### Computed volume per atom, density and formation energy of selected crystals of space group P3m1 that contain tellurium

For 8 crystals of space group P3m1 that contain tellurium, the volume per atom, density and formation energy given here were calculated with PET-MAD-S 1.6+D3(BJ), using UPET 0.3.1. The mean atomic mass is included for reference. It is derived from the composition, not calculated.

| crystal | mean atomic mass (u) | volume per atom (Å³) | density (g/cm³) | formation energy (eV/atom) |
|---|---|---|---|---|
| Al4TeSeS2 | 47.33 | 24.57 | 3.2 | -0.79 |
| Zn4TeSeS2 | 66.53 | 22.14 | 5.0 | -0.83 |
| AlGaTe2 | 87.98 | 30.63 | 4.8 | -0.45 |
| ZnCd2Te3 | 112.17 | 32.25 | 5.8 | -0.53 |
| SbTeI | 125.42 | 36.08 | 5.8 | -0.40 |
| HgZnTe2 | 130.29 | 31.31 | 6.9 | -0.36 |
| BiTeI | 154.49 | 37.92 | 6.8 | -0.55 |
| Bi3Te2Se | 160.19 | 33.06 | 8.0 | -0.29 |

Crystals with a higher formation energy tend, on the whole, to have a higher mean atomic mass as well. An exception is AlGaTe2 compared with BiTeI: its formation energy is higher, -0.45 eV/atom against -0.55 eV/atom, yet its mean atomic mass, 87.98 u, is lower than the 154.49 u of BiTeI. For the subset of 3 crystals that contain selenium, the average formation energy amounts to -0.64 eV/atom, whereas the other crystals give an average of -0.46 eV/atom. The formation energy ranges from -0.83 eV/atom for Zn4TeSeS2 to -0.29 eV/atom for Bi3Te2Se.